For 11 crystals that contain indium I computed the formation energy, density and volume per atom using PBEsol as implemented in VASP 6.6.1. The values are collected below. I did not calculate the mean atomic mass. It comes from the chemical formula alone.

| crystal | structure | formation energy (eV/atom) | density (g/cm³) | volume per atom (Å³) | mean atomic mass (u) |
|---|---|---|---|---|---|
| AlIn7O12 | P1 | -1.799 | 7.2 | 11.8 | 51.1 |
| InAsO4 | I4_1/a | -1.454 | 6.4 | 10.9 | 42.3 |
| In4Cu4SeS7 | Imm2 | -0.494 | 5.0 | 21.2 | 63.6 |
| Li4In2SbAs | P4/mmm | -0.353 | 5.1 | 18.6 | 56.8 |
| Zr3In2Pb3N2 | P-4m2 | -0.310 | 8.6 | 22.3 | 115.3 |
| YIn5N6 | P2/m | -0.206 | 8.0 | 12.9 | 62.3 |
| In10SbAs6P3 | P1 | -0.174 | 5.4 | 28.0 | 90.6 |
| In3Au12Sb | Fmm2 | -0.100 | 16.2 | 18.2 | 176.9 |
| InNiAu2 | Pmmm | -0.098 | 14.6 | 16.1 | 141.9 |
| GaIn3AsN3 | Cm | 0.050 | 6.5 | 17.1 | 66.4 |
| In4AsN3 | Pmm2 | 0.054 | 6.6 | 18.0 | 72.0 |

I see the mean atomic mass and the formation energy rising together in most cases: a crystal with a higher mean atomic mass usually has a higher formation energy. Compare Zr3In2Pb3N2 with GaIn3AsN3: the first has the higher mean atomic mass (115.3 u against 66.4 u) and still the lower formation energy (-0.310 eV/atom against 0.050 eV/atom). Averaged over the 4 crystals that contain nitrogen, the formation energy is -0.103 eV/atom. For the rest it is -0.639 eV/atom.